For 10 point defects in crystals that contain titanium, the gap between filled and empty levels and defect formation energy were calculated with PBE using GPAW 26.7.0, and the results are given below.

```
crystal     crystal structure                                                       defect  gap between filled and empty levels (eV)  defect formation energy (eV)
ZrTi3O8                  C222                   Ti vacancy (site 1 of 2), cell of 35 atoms                                      0.47                        13.451
TiGeO4                   Cmmm                                 Ge vacancy, cell of 23 atoms                                      0.17                        10.293
TiMoBi2O8                  C2                   Bi vacancy (site 2 of 2), cell of 23 atoms                                      0.00                         6.097
Hf3TiO8                  C222                    O vacancy (site 1 of 3), cell of 35 atoms                                      0.47                         5.939
HfTiO4                   P2_1                    O vacancy (site 3 of 4), cell of 23 atoms                                      0.03                         5.324
TiPtSi           half-Heusler                          Ti-on-Pt antisite, cell of 24 atoms                                      0.00                         4.690
TiPtGe           half-Heusler                          Pt-on-Ti antisite, cell of 24 atoms                                      0.00                         3.770
Ti2NiPtSi2             Pmc2_1                   Si vacancy (site 2 of 2), cell of 23 atoms                                      0.00                         3.039
TiPbSO2                  P4mm                                  S vacancy, cell of 29 atoms                                      0.00                         2.796
ZrTiTe2Se2                  –  Se vacancy (next to 1 Ti and 2 Zr), sheet, cell of 35 atoms                                      0.00                         2.707
```

The gap between filled and empty levels and the defect formation energy largely increase together: the higher the defect formation energy, the larger the gap between filled and empty levels in most cases. An exception to this tendency is the Bi vacancy in TiMoBi2O8: its defect formation energy is higher than that of the O vacancy in HfTiO4 (6.097 eV against 5.324 eV), yet its gap between filled and empty levels is smaller (0.00 eV against 0.03 eV). Of all entries, the Ti vacancy in ZrTi3O8 has the highest defect formation energy, at 13.451 eV, and the Se vacancy in ZrTiTe2Se2 the lowest, at 2.707 eV.